This entry gives the calculated band gap and bulk modulus for 6 crystals that contain tellurium, obtained with PBE in VASP 6.6.1.

| crystal | structure | band gap (eV) | bulk modulus (GPa) |
|---|---|---|---|
| TeO2 | rutile | 0.00 | 145.19 |
| PtTe2 | Pa-3 | 0.00 | 92.37 |
| BeTe2 | Pa-3 | 0.00 | 54.03 |
| ZnCd3Te2Se2 | P3m1 | 0.22 | 40.19 |
| MgHgTeSe | Pmm2 | 0.38 | 38.02 |
| Zn4HgTe5 | Imm2 | 0.53 | 41.80 |

The bulk modulus and the band gap mostly run in opposite directions: a higher bulk modulus usually comes with a smaller band gap. Compared with ZnCd3Te2Se2, Zn4HgTe5 has a higher bulk modulus (41.80 GPa against 40.19 GPa) and still a band gap that is larger (0.53 eV against 0.22 eV).